Listed below are the net spin moments per atom of 8 crystals that contain gallium. The numbers come from calculations with PBE as the method and CP2K as the code. Structural relaxation was not part of these runs. It had been done before, with PBEsol. The mean atomic mass in the table is not a calculated result but follows directly from the formula.

| crystal | structure | net moment per atom (μB) | mean atomic mass (u) |
|---|---|---|---|
| TiGaO3 | R3c | 0.199 | 33 |
| GaFe2O4 | spinel | 1.286 | 35 |
| V3Ga | Pm-3n | 0.211 | 56 |
| MnGaCo2 | Heusler | 1.035 | 61 |
| TiGa2 | P6/mmm | 0.143 | 62 |
| Mn3Ga2Co6Sn | P-3m1 | 1.107 | 65 |
| VGa3 | Pm-3n | 0.603 | 65 |
| Ga2FeTe4 | P-42m | 0.557 | 101 |

Between the net spin moment per atom and the mean atomic mass, no consistent trend can be seen here.